Calculations with PBE in VASP 6.6.1 give the formation energy and band gap of 12 crystals of space group Pmm2 that contain oxygen, collected in the table below. Unlike the other columns, the mean atomic mass needs no calculation, since the formula alone fixes it.

| crystal | formation energy (eV/atom) | mean atomic mass (u) | band gap (eV) |
|---|---|---|---|
| CrMoO6 | −1.69 | 30.5 | 0.00 |
| Ba2NbFeO6 | −2.50 | 51.9 | 0.00 |
| RuSnPb2O6 | −1.13 | 73.0 | 0.00 |
| BaSn2PbO6 | −1.77 | 67.8 | 0.61 |
| ZnCd2SnO4 | −1.13 | 59.1 | 0.81 |
| ZrWO5 | −2.54 | 50.7 | 1.25 |
| Nb2O5 | −2.65 | 38.0 | 1.37 |
| SiGe3O8 | −1.84 | 31.2 | 1.87 |
| BaTi2PbO6 | −2.72 | 53.6 | 2.10 |
| KLiTa2O6 | −2.67 | 50.4 | 2.17 |
| Mg2HfTiO6 | −2.82 | 37.1 | 2.77 |
| Ca2ZrTiO6 | −3.16 | 31.5 | 2.97 |

In formation energy, Ba2NbFeO6 and ZrWO5 hardly differ (−2.50 eV/atom and −2.54 eV/atom), yet the band gap of Ba2NbFeO6 is 0.00 eV while that of ZrWO5 is 1.25 eV. As a rule, the band gap falls as the formation energy rises in this table. Not every pair fits. With a formation energy of −1.13 eV/atom, ZnCd2SnO4 is ahead of Ba2NbFeO6 at −2.50 eV/atom, but its band gap of 0.81 eV is larger than the 0.00 eV of Ba2NbFeO6. Split the table in two. The 3 crystals that contain titanium average 2.61 eV in band gap, the remainder 0.90 eV.